Calculated birefringence, bulk modulus and transverse speed of sound for crystals that contain sulfur

The table holds calculated birefringence, bulk modulus and transverse speed of sound. It covers 13 crystals that contain sulfur. The calculations used PBEsol in the unnamed code.

```
crystal             birefringence, extraordinary less ordinary index  bulk modulus (GPa)  transverse speed of sound (km/s)
RbInS2 (I4/mcm)                                                 0.31                24.9                               1.9
KInS2 (I4/mcm)                                                  0.32                26.3                               2.0
TeSO6 (R-3)                                                     0.32               136.7                               5.0
Al3InS6 (R3)                                                    0.02                95.8                               3.6
Ca2AlAgS4 (I-42m)                                              -0.09                52.2                               1.3
Na2AlGaS4 (I-4)                                                 0.00                35.9                               2.1
LiBS2 (I-42d)                                                   0.01                72.8                               4.0
Mg2AlAgS4 (I-42m)                                              -0.07                64.6                               2.5
NaGaS2 (I-42d)                                                  0.00                35.8                               2.0
Mg2Zn2CdS5 (I-4m2)                                             -0.03                65.9                               2.6
Sr4TeS3 (Pm-3m)                                                 0.00                46.6                               2.7
Be2InCuS4 (I-42m)                                               0.05                86.5                               3.2
Sr2Li2SeSF2 (P4mm)                                             -0.12                51.6                               2.9
```

TeSO6 has the highest transverse speed of sound in the table, 5.0 km/s. Ca2AlAgS4 has the lowest transverse speed of sound, 1.3 km/s. There is a positive tendency. Where the bulk modulus is higher, the transverse speed of sound is mostly higher too. An exception: Ca2AlAgS4 has a higher bulk modulus than Na2AlGaS4 (52.2 GPa against 35.9 GPa). Its transverse speed of sound is lower all the same (1.3 km/s against 2.1 km/s). A close bulk modulus does not imply a close transverse speed of sound. For Ca2AlAgS4 the values are 52.2 GPa and 1.3 km/s. For Sr2Li2SeSF2 they are 51.6 GPa and 2.9 km/s.